**Calculated defect formation energy, maximum shift of a host atom and outward shift of the neighbours for point defects in crystals that contain germanium**

9 point defects in crystals that contain germanium. Columns: defect formation energy, maximum shift of a host atom and outward shift of the neighbours. Values calculated with SevenNet-0, run in SevenNet.

| crystal | crystal structure | defect | defect formation energy (eV) | max. shift of a host atom (Å) | mean outward shift of neighbours (Å) |
|---|---|---|---|---|---|
| Si3GeO8 | Cmmm | Si vacancy (site 2 of 2), cell of 23 atoms | 14.29 | 0.16 | 0.10 |
| Si7Ge | R3m | Si vacancy (site 4 of 7), cell of 31 atoms | 2.57 | 0.76 | 0.27 |
| Si5GeN8 | Pm | Ge-on-Si antisite (site 2 of 5), cell of 42 atoms | 2.53 | 0.09 | 0.08 |
| Si9Ge5 | C2 | Ge vacancy (site 1 of 3), cell of 27 atoms | 2.35 | 0.36 | -0.31 |
| Si4GeSn | C222_1 | Sn vacancy, cell of 23 atoms | 2.19 | 0.38 | -0.31 |
| InAgGeSe4 | I-4 | Ag vacancy, cell of 34 atoms | 0.63 | 0.15 | -0.13 |
| Si3Ge | R3m | Si-on-Ge antisite, cell of 28 atoms | -0.01 | 0.05 | -0.05 |
| SiGe4 | Imma | Si-on-Ge antisite (site 4 of 4), cell of 30 atoms | -0.02 | 0.05 | -0.04 |
| SiGe7 | Pmn2_1 | Si-on-Ge antisite (site 5 of 7), cell of 32 atoms | -0.02 | 0.05 | -0.04 |

In most rows a higher defect formation energy goes with a larger maximum shift of a host atom. Counterexample: defect formation energy of the Si vacancy in Si3GeO8 is higher than that of the Sn vacancy in Si4GeSn (14.29 eV, 2.19 eV), yet the maximum shift of a host atom of the Si vacancy in Si3GeO8 is smaller (0.16 Å, 0.38 Å). The Si vacancy in Si7Ge and the Ge-on-Si antisite in Si5GeN8: nearly equal defect formation energy (2.57 eV, 2.53 eV), clearly different maximum shift of a host atom (0.76 Å, 0.09 Å).